Below are 9 crystals that contain barium, each with its bulk modulus, Poisson's ratio, volume per atom and shear modulus as calculated with MACE-MPA-0 in MACE.

| crystal | bulk modulus (GPa) | Poisson's ratio | volume per atom (Å³) | shear modulus (GPa) |
|---|---|---|---|---|
| BaSr2Ti3O9 (P-3m1) | 174 | 0.25 | 12.6 | 106.6 |
| BaCaTi2O6 (Fm-3m) | 179 | 0.25 | 12.5 | 106.2 |
| KBaNbPbO6 (F-43m) | 126 | 0.26 | 15.0 | 73.0 |
| Ba4HfNb3O12 (Im-3m) | 152 | 0.29 | 14.5 | 74.0 |
| BaSc2SnO6 (R3) | 125 | 0.30 | 13.9 | 57.8 |
| Ba2TaIrO6 (P4/mmm) | 159 | 0.30 | 14.1 | 72.4 |
| Ba2Te3 (I4_1md) | 28 | 0.31 | 40.3 | 12.2 |
| BaSc2HfO6 (Pmc2_1) | 146 | 0.32 | 13.0 | 60.9 |
| BaSrIrO4 (I4mm) | 113 | 0.32 | 15.1 | 47.0 |

The volume per atom ranges from 12.5 Å³ for BaCaTi2O6 to 40.3 Å³ for Ba2Te3. Crystals with a higher bulk modulus mostly have a smaller volume per atom. Ba4HfNb3O12 departs from this tendency: its bulk modulus is higher than that of BaSc2SnO6 (152 GPa against 125 GPa), yet its volume per atom is larger (14.5 Å³ against 13.9 Å³).